**Calculated formation energy and volume per atom for crystals of space group I-4m2**

The table lists formation energy and volume per atom for 15 crystals of space group I-4m2. All values were calculated with PBEsol in GPAW 26.7.0.

```
crystal	formation energy (eV/atom)	volume per atom (Å³)
NbInSi2O8	-2.4827	10.651
CaMnNiP2	-0.8711	14.198
TiSnSe4	-0.5057	27.469
GeSb2Se4	-0.1762	25.293
Ge2Sn3C	0.4614	23.775
LiCuAgS2	-0.2589	15.724
In3Sb2As	-0.1066	32.129
Al2InP3	-0.4474	21.987
SrTaNiAs2	-0.6295	20.115
CaNiCuP2	-0.7824	14.418
Cd2PbSe3	-0.4359	31.286
TaAlO4	-2.8979	11.529
NbSi2BiO8	-2.3409	11.575
HfCoPdSi2	-0.7325	14.235
BaNbMnAs2	-0.6543	21.731
```

As a rule, a higher formation energy comes with a larger volume per atom. The rule is not strict. Ge2Sn3C and Cd2PbSe3 are one exception. The formation energy of Ge2Sn3C is higher (0.4614 eV/atom against -0.4359 eV/atom). But its volume per atom is smaller (23.775 Å³ against 31.286 Å³). Split the table in two. The 3 crystals that contain oxygen have a mean volume per atom of 11.252 Å³. The rest have a mean of 21.863 Å³.